Computed values for point defects in crystals that contain silicon: distance to the site's neighbours, density of states near the Fermi level and change in volume per atom

For each of 8 point defects in crystals that contain silicon, the table gives the distance to the site's neighbours, density of states near the Fermi level and change in volume per atom as calculated with LDA in Quantum ESPRESSO 7.5.

```
crystal,crystal structure,defect,mean distance to neighbours (Å),DOS within 0.4 eV of the Fermi level (states/eV per atom),change in volume (%)
Pt2Si,P-62m,16.7% Ni,2.6787,0.266,-3.06
PdPt3Si4,Pm,"16.7% Co, +1.5% biaxial strain in the (010) plane",2.5724,0.261,-2.52
PtSi,Pnma,"25% Pd, −2% biaxial strain in the (001) plane",2.6325,0.248,-0.06
LaIrSi3,I4mm,16.7% Al,2.6019,0.315,1.72
Ni3PtSi4,R3,25% Ge,2.6511,0.384,2.96
MgAl2InSi2,Pmn2_1,"Sb-doped, cell of 24 atoms",2.9645,0.343,3.84
CoNiSi4,P4/mmm,"25% As, −1% biaxial strain in the (001) plane",2.3621,0.308,4.89
NiSi2,I4/mmm,"25% Au, −0.75% biaxial strain in the (001) plane",2.5079,0.354,7.84
```

At 0.384 states/eV per atom, the density of states near the Fermi level of Ni3PtSi4 with 25% Ge is the highest in the table. The density of states near the Fermi level of PtSi with 25% Pd, at 0.248 states/eV per atom, is the lowest. Where the change in volume per atom is larger, the density of states near the Fermi level is generally higher too. PtSi with 25% Pd is an exception: its change in volume per atom is larger than that of Pt2Si with 16.7% Ni (-0.06 % against -3.06 %), yet its density of states near the Fermi level is lower (0.248 states/eV per atom against 0.266 states/eV per atom). Another exception is found for CoNiSi4 with 25% As and Ni3PtSi4 with 25% Ge. Of the two, CoNiSi4 with 25% As has the larger change in volume per atom, at 4.89 % against 2.96 %, but its density of states near the Fermi level (0.308 states/eV per atom) is lower than that of Ni3PtSi4 with 25% Ge (0.384 states/eV per atom). For the 3 crystals that contain nickel, the density of states near the Fermi level averages 0.349 states/eV per atom. The remaining entries average 0.287 states/eV per atom.